### Table of substitution energy, distance to the site's neighbours and change in volume per atom for selenium-doped crystals

Below are PET-MAD-S 1.6 values of substitution energy, distance to the site's neighbours and change in volume per atom for 9 selenium-doped crystals, all calculated with UPET 0.3.1.

| crystal | crystal structure | defect | substitution energy (eV) | mean distance to neighbours (Å) | change in volume (%) |
|---|---|---|---|---|---|
| In2IBr | Amm2 | Se-doped, cell of 24 atoms | 0.89 | 2.77 | -2.446 |
| Zr6FeTe2 | P-62m | Se-doped, cell of 27 atoms | -0.58 | 2.93 | -1.445 |
| HgTe | zinc blende | Se-doped, cell of 32 atoms | -0.04 | 2.72 | -1.115 |
| Ga3Sb2As | P3m1 | Se-doped, cell of 24 atoms | -0.31 | 2.62 | -0.768 |
| GaAlAs2 | Cm | Se-doped, cell of 32 atoms | -0.31 | 2.56 | 0.553 |
| MoP | WC type | Se-doped, cell of 36 atoms | 1.50 | 2.52 | 0.876 |
| Cu4BrCl3 | P3m1 | Se-doped, cell of 32 atoms | 0.75 | 2.29 | 1.086 |
| Ga3AsPN | P3m1 | Se-doped, cell of 24 atoms | -0.06 | 2.48 | 2.200 |
| ZrTa5C6 | P-3m1 | Se-doped, cell of 48 atoms | 2.26 | 2.53 | 2.513 |

Values of distance to the site's neighbours range from 2.29 Å for Se-doped Cu4BrCl3 to 2.93 Å for Se-doped Zr6FeTe2. A larger distance to the site's neighbours mostly goes with a smaller change in volume per atom, though not in every case. Compared with Se-doped Cu4BrCl3, Se-doped ZrTa5C6 has a larger distance to the site's neighbours (2.53 Å versus 2.29 Å) and yet a larger change in volume per atom (2.513 % versus 1.086 %). All defects are treated as neutral. Their energies are given for exchange of atoms with the pure elements.